# Melting point, mean nearest-neighbour distance and Grüneisen parameter across crystals with the antifluorite structure

Below are melting point, mean nearest-neighbour distance and Grüneisen parameter of 8 crystals with the antifluorite structure. None of the values is measured. They were computed in VASP 6.6.1 with PBEsol. A machine-learned potential gave a first melting point, which was then corrected to PBEsol.

```
crystal  melting point (K)  mean nearest-neighbour distance (Å)  Grüneisen parameter at 300 K
Rb2Te               886.65                                3.654                          1.31
K2Te                871.64                                3.507                          1.29
Rb2Se               924.15                                3.445                          1.35
Ca2Ge              1193.43                                3.082                          1.24
Mg2Ge              1102.64                                2.754                          1.37
Ga2Au               689.01                                2.635                          1.88
Al2Au              1207.53                                2.599                          1.66
Ga2Pt              1082.31                                2.564                          1.70
```

The mean nearest-neighbour distance and the Grüneisen parameter tend to move in opposite directions. Crystals with a larger mean nearest-neighbour distance mostly have a smaller Grüneisen parameter. Rb2Te and Ca2Ge form an exception. Rb2Te has a larger mean nearest-neighbour distance (3.654 Å against 3.082 Å). Its Grüneisen parameter is larger all the same (1.31 against 1.24). For Grüneisen parameter, Ga2Au leads with 1.88. Ca2Ge comes last with 1.24.